Calculated maximum gap near the Fermi level and defect formation energy of point defects in crystals that contain strontium

Below, 13 point defects in crystals that contain strontium are compared by their maximum gap near the Fermi level and defect formation energy. Every entry is a calculated result, obtained with r2SCAN in VASP 6.6.1.

```
crystal     crystal structure                                                      defect  max. gap near the Fermi level (eV)  defect formation energy (eV)
SrHfO3                   Pnma                            H interstitial, cell of 41 atoms                               4.862                          3.34
Sr2TaInO6                C2/m                           Li interstitial, cell of 31 atoms                               4.174                          2.52
Sr3As2O8                 R-3m                   O vacancy (2-fold site), cell of 51 atoms                               4.014                          2.98
BaSrHf2O6                Cmmm                                Hf vacancy, cell of 29 atoms                               3.455                         18.00
Sr2HfSnO6                C2/m                   O vacancy (4-fold site), cell of 29 atoms                               3.034                          5.23
SrC2                     C2/c                           Sr interstitial, cell of 25 atoms                               2.716                          3.24
SrGa2Se4                 Cccm                           Ar interstitial, cell of 29 atoms                               2.269                          0.64
SrAgBiSe3              P2_1/m  Se vacancy (next to 1 Ag, 2 Bi and 3 Sr), cell of 23 atoms                               1.369                          2.08
Sr3P4                    Fdd2                   P vacancy (7-fold site), cell of 27 atoms                               1.071                          2.07
SrSnS3                   Pnma                  S vacancy (next to 2 Sn), cell of 39 atoms                               1.046                          1.85
Sr3AsBr3                Pm-3m                                As vacancy, cell of 27 atoms                               0.985                          4.83
Na2SrCdSb2             Pmc2_1                         Cd-on-Sr antisite, cell of 24 atoms                               0.589                          2.69
Sr2PdO3                  Immm                           Pd interstitial, cell of 31 atoms                               0.215                          3.60
```

No clear trend connects the defect formation energy with the maximum gap near the Fermi level here. The 3 crystals that contain hafnium have a mean maximum gap near the Fermi level of 3.784 eV. For the others, the mean is 1.845 eV.

The defect energies are for neutral defects. They refer to atoms exchanged with the pure elements.